A table of band gaps for crystals that contain nitrogen

Using GPAW with PBEsol, we calculated the band gaps of 8 crystals that contain nitrogen. The results are tabulated here. The structures used here come from relaxations with r2SCAN. Mean atomic mass is derived from composition, not from the calculations.

```
crystal,structure,mean atomic mass (u),band gap (eV)
MgBe2N2,P-3m1,14.07,4.090
B2PN,Pmn2_1,16.65,0.421
Si2GeN4,Pm,26.40,3.666
Ti3N2O3,Cm,27.45,1.573
B2AsN,Pmn2_1,27.64,0.000
HgSn2C3N6,C2/m,46.51,1.440
TaNbCN,P4/mmm,74.97,0.000
Ta4Nb2N3,Cm,105.74,0.000
```

Crystals with a larger band gap tend to have a lower mean atomic mass. This does not hold for Ti3N2O3 and B2PN: Ti3N2O3 has the larger band gap (1.573 eV against 0.421 eV), but its mean atomic mass is higher (27.45 u against 16.65 u).